## Crystals that contain manganese: volume per atom and density

For 11 crystals that contain manganese we have calculated the volume per atom and density with PET-OMat-S, using UPET, and the results are collected in the following table. The mean atomic mass in the table is not a result of the calculations. It follows directly from the formula.

```
crystal	structure	volume per atom (Å³)	density (g/cm³)	mean atomic mass (u)
V2MnCuSe7	C2	23.90	4.88	70.3
Mn2CdSb	P-6m2	20.98	6.81	86.0
MnAu4	I4/m	17.29	16.19	168.6
BaMn2CdO6	P-6m2	13.40	5.65	45.6
MnNi4PdPt2	Pmm2	12.97	12.59	98.3
MnFe2Ni6Pt3	Pmm2	12.48	12.25	92.0
MnFeNiPt	Cmmm	12.12	12.49	91.1
Mn6GeSnC2	P4/mmm	11.43	7.91	54.5
Mn2Fe2Ni	Fmm2	11.28	8.25	56.1
MnFeNi6	P4/mmm	11.15	8.62	57.9
MnN	NiAs type	8.40	6.81	34.5
```

A higher density mostly goes together with a higher mean atomic mass in this table, although some crystals depart from this. One departure from the rule is found in Mn6GeSnC2, whose density of 7.91 g/cm³ is higher than the 4.88 g/cm³ of V2MnCuSe7, while its mean atomic mass of 54.5 u is lower than the 70.3 u of V2MnCuSe7. Density is the mean atomic mass divided by the volume per atom. The atoms of V2MnCuSe7 are heavier than those of Mn6GeSnC2, but they also occupy more room, 23.90 Å³ against 11.43 Å³, and by enough to make V2MnCuSe7 the less dense crystal. The density spans a range from 4.88 g/cm³ for V2MnCuSe7 up to 16.19 g/cm³ for MnAu4.